### Crystals of four elements compared by maximum zone-centre phonon frequency without LO shift and shear modulus

Each row of the table belongs to one of 14 crystals of four elements and shows its maximum zone-centre phonon frequency without LO shift and shear modulus, as the unnamed code calculates them with PBEsol.

| crystal | structure | max. phonon at Γ, no LO shift (cm⁻¹) | shear modulus (GPa) |
|---|---|---|---|
| ZrHf2CN2 | Imm2 | 611 | 182 |
| MnAlFeAu | F-43m | 288 | 57 |
| Al3Ga2InP6 | P3m1 | 458 | 43 |
| In5SbAs3P | R3m | 296 | 25 |
| MgCdPb2P4 | I-4 | 352 | 23 |
| Zn2SiGeAs4 | I-4 | 379 | 42 |
| Ba3HfSn2O9 | P-3m1 | 778 | 98 |
| MgCdHg3Te5 | Imm2 | 258 | 13 |
| MgZnHgTe3 | P3m1 | 259 | 15 |
| In2CuAsTe2 | I-4m2 | 207 | 22 |
| Hf2VCN2 | P3m1 | 647 | 179 |
| TiSnPb2O6 | P4mm | 749 | 53 |
| NiPd2IrGe2 | P4/nmm | 290 | 42 |
| WMoGeC | P3m1 | 596 | 163 |

Of all entries, Ba3HfSn2O9 has the highest maximum zone-centre phonon frequency without LO shift, at 778 cm⁻¹, and In2CuAsTe2 the lowest maximum zone-centre phonon frequency without LO shift, at 207 cm⁻¹. In most cases, a crystal with a higher shear modulus also shows a higher maximum zone-centre phonon frequency without LO shift. The tendency does not hold for MnAlFeAu and Zn2SiGeAs4. Although MnAlFeAu has a higher shear modulus (57 GPa against 42 GPa), its maximum zone-centre phonon frequency without LO shift is lower than that of Zn2SiGeAs4 (288 cm⁻¹ against 379 cm⁻¹). ZrHf2CN2 and Ba3HfSn2O9 also break the tendency: ZrHf2CN2 has the higher shear modulus, 182 GPa against 98 GPa, but its maximum zone-centre phonon frequency without LO shift of 611 cm⁻¹ is lower than the 778 cm⁻¹ of Ba3HfSn2O9.